Computed mean nearest-neighbour distance, ionisation energy, band gap and electron affinity for a set of films that contain oxygen

The table below lists the mean nearest-neighbour distance, ionisation energy, band gap and electron affinity of 13 films that contain oxygen, all calculated with r2SCAN+D4 in the unnamed code.

```
crystal	crystal structure	film	mean nearest-neighbour distance (Å)	ionisation energy (eV)	band gap (eV)	electron affinity (eV)
SiO2(101)	P4_12_12	4.1 Å	1.6252	8.7	6.465	2.2
Ga2O3(11-20)	R-3	5.1 Å	1.8345	7.5	2.858	4.7
GaCuO2(11-20)	R-3m	8.9 Å	1.8586	4.7	1.003	3.7
LaCuO2(10-10)	R-3m	6.7 Å	1.8799	3.8	0.359	3.5
LaAlO3(11-20)	R-3c	5.4 Å	1.9389	5.9	4.157	1.8
MgO(11-20)	wurtzite	13.2 Å	1.9406	5.9	3.840	2.0
KAg2AsO4(100)	I-42m	14.7 Å	1.9694	5.4	0.898	4.5
Ba2Cu2O3(100)	C2/m	6.5 Å	1.9699	3.4	2.031	1.4
SrZnO2(010)	Pnma	5.0 Å	2.0009	4.1	1.491	2.6
Sr3Al2O6(101)	I4/mmm	7.4 Å	2.0121	4.8	2.966	1.8
Mg3ZnO4(110)	P4/mmm	8.5 Å	2.0915	4.9	3.053	1.9
MgZnO2(110)	P4/mmm	12.7 Å	2.1065	4.6	1.957	2.6
Th2CeO6(001)	Immm	17.5 Å	2.3364	4.6	1.982	2.6
```

The two ends of the range in band gap are marked by SiO2(101), with 6.465 eV, and by LaCuO2(10-10), with 0.359 eV. Sorting the crystals by ionisation energy reveals a general tendency for the band gap to be larger where the ionisation energy is higher. A counterexample is provided by KAg2AsO4(100), whose ionisation energy of 5.4 eV is higher than the 3.4 eV of Ba2Cu2O3(100), while its band gap of 0.898 eV is smaller than that of Ba2Cu2O3(100), which is 2.031 eV. The 3 crystals that contain copper have a mean band gap of 1.131 eV, while the mean for the remaining crystals is 2.967 eV.